Each row of the table is one of 13 sheets that contain tellurium. The columns give layer spacing and energy above the bulk, calculated with SevenNet-l3i5+D3(BJ) and the program SevenNet.

```
crystal          form  layer spacing (Å)  energy above the bulk (J/m²)
Sb2Te2O      2 layers               5.75                         0.493
MoTeS        2 layers               6.47                         0.593
InSiTe3      3 layers               7.17                         0.299
GaTe         3 layers               7.22                         0.332
In4TeSeS2    2 layers               8.62                         0.246
Al2TeSe      4 layers               8.68                         0.236
Sb2Te2S      2 layers               9.43                         0.468
Sb2Te2Se     2 layers               9.85                         0.429
Bi2Te2Se     3 layers               9.98                         0.414
Bi2Sb2Te5Se  2 layers              10.03                         0.445
MnBi2Te2Se2  2 layers              13.31                         0.416
MnBi2Te4     2 layers              13.54                         0.456
GeSnBi4Te8   2 layers              13.84                         0.485
```

The layer spacing ranges from 5.75 Å for Sb2Te2O to 13.84 Å for GeSnBi4Te8. So GeSnBi4Te8 has the largest value, and Sb2Te2O has the smallest. Plotting the layer spacing against the energy above the bulk would give a scattered picture. In this table the two show no clear connection. The energy above the bulk hardly separates Bi2Te2Se from MnBi2Te2Se2: 0.414 J/m² against 0.416 J/m². The layer spacing separates them clearly: 9.98 Å against 13.31 Å.